# Results for crystals that contain tungsten: maximum zone-centre phonon frequency without LO shift and minimum optical phonon frequency

We calculated the maximum zone-centre phonon frequency without LO shift and minimum optical phonon frequency of 18 crystals that contain tungsten with PET-MAD-S 1.6 as implemented in UPET, and the values are collected in the table.

| crystal | structure | max. phonon at Γ, no LO shift (cm⁻¹) | min. optical phonon at Γ (cm⁻¹) |
|---|---|---|---|
| Ti2WGe6 | C222 | 281.8 | 112 |
| WSiC2 | P-4m2 | 761.3 | 205 |
| Al2W2BC | Amm2 | 590.8 | 59 |
| TiNb5W2C4 | Pm | 647.8 | 93 |
| W3MoSi8 | Cmmm | 443.2 | 123 |
| Nb2WMo | Cmmm | 202.8 | 84 |
| Ta3NbWC5 | Imm2 | 607.9 | -63 |
| TaWMoN3 | R3 | 504.0 | 156 |
| W5Se8 | C2/m | 288.0 | 35 |
| WSiAs | P4/nmm | 480.1 | 116 |
| ZrHfW2N4 | I-4m2 | 490.0 | -261 |
| W2MoS9 | P-3m1 | 484.1 | -45 |
| Ba2MgWSe6 | Fm-3m | 270.4 | -50 |
| W5Si9Ge | Fmm2 | 438.0 | 100 |
| Hf3WSi2 | C2 | 405.1 | 84 |
| CrWO6 | P42_12 | 1077.9 | -421 |
| W4BS | I-4m2 | 624.1 | -97 |
| HfW2MoN4 | P3m1 | 585.4 | 89 |

No clear relation between the maximum zone-centre phonon frequency without LO shift and the minimum optical phonon frequency was found in this table.

Any negative phonon frequency in the table corresponds to an imaginary mode. For the structures concerned, this meant that they were not stable in the form studied.